Computed defect formation energy and maximum shift of a host atom for a set of point defects in crystals that contain titanium

We report the defect formation energy and maximum shift of a host atom of 9 point defects in crystals that contain titanium, calculated at the r2SCAN level with the unnamed plane-wave code.

```
crystal    crystal structure                                                                  defect  defect formation energy (eV)  max. shift of a host atom (Å)
HfTi7Si8                  Pm                              Si vacancy (site 1 of 8), cell of 31 atoms                         2.756                          0.118
TiTaNb2N4               P3m1  Ti vacancy, +1.5% biaxial strain in the (0001) plane, cell of 31 atoms                         2.918                          0.093
BaTiAg2S4               I222                                            Ti vacancy, cell of 31 atoms                         7.172                          0.810
TiPd5Si               P4/mmm                                       Pd interstitial, cell of 29 atoms                         1.381                          0.171
Ti4C3N                 Pm-3m                                             N vacancy, cell of 31 atoms                         3.302                          0.101
NaTiO2                   R3m                               O vacancy (3-fold site), cell of 27 atoms                         6.205                          0.055
ZrTiSe4                 Pmmn                              Se vacancy (site 1 of 4), cell of 23 atoms                         2.637                          0.432
LiTi2O4               spinel                                            Ti vacancy, cell of 27 atoms                         3.315                          0.251
Ti2CN                   Pmmn                                             C vacancy, cell of 31 atoms                         1.308                          0.123
```

No clear relationship between the defect formation energy and the maximum shift of a host atom emerges from this table. The largest maximum shift of a host atom in the table belongs to the Ti vacancy in BaTiAg2S4 (0.810 Å), and the smallest to the O vacancy in NaTiO2 (0.055 Å). All defects are treated as neutral, and their energies refer to atoms exchanged with the pure elements.